Calculated shear modulus and Debye temperature: crystals that contain gold

Calculations with PET-OMAD-S in UPET gave shear modulus and Debye temperature for 12 crystals that contain gold. The table collects the results. The mean atomic mass is not a calculated result. It follows from the formula. Calculations of this kind do not show whether all of these crystals can be made. Some of them exist only on paper.

| crystal | structure | mean atomic mass (u) | shear modulus (GPa) | elastic Debye temperature (K) |
|---|---|---|---|---|
| NiAu2O4 | I4_1/a | 73.80 | 53.4 | 331.9 |
| MgAlAu2 | P6_3/mmc | 111.31 | 43.6 | 261.1 |
| Y3Cu2Au | P-3m1 | 98.46 | 32.8 | 247.8 |
| ScAu | CsCl type | 120.96 | 39.2 | 240.9 |
| YScGaAu | P-43m | 100.14 | 27.6 | 225.7 |
| Mg2AgAuSb2 | P-4m2 | 99.50 | 18.3 | 187.6 |
| Zn3Cu2Au7 | P-62m | 141.84 | 25.7 | 176.0 |
| AgAu3 | Cu3Au type | 174.69 | 28.4 | 169.0 |
| InCuAu2Sn | P3m1 | 138.20 | 14.2 | 137.7 |
| AgAu2PdSn16 | P2 | 125.38 | 10.6 | 129.9 |
| In7Cu2Ag2Au | P2 | 111.96 | 9.4 | 125.7 |
| Au3As | Cu3Au type | 166.46 | 6.3 | 82.5 |

A higher Debye temperature mostly goes with a higher shear modulus. This is a tendency, not a strict rule. The tendency fails for Mg2AgAuSb2 and AgAu3. The Debye temperature is 187.6 K for Mg2AgAuSb2 and 169.0 K for AgAu3. The shear modulus is 18.3 GPa for Mg2AgAuSb2 and 28.4 GPa for AgAu3, so that of Mg2AgAuSb2 is lower.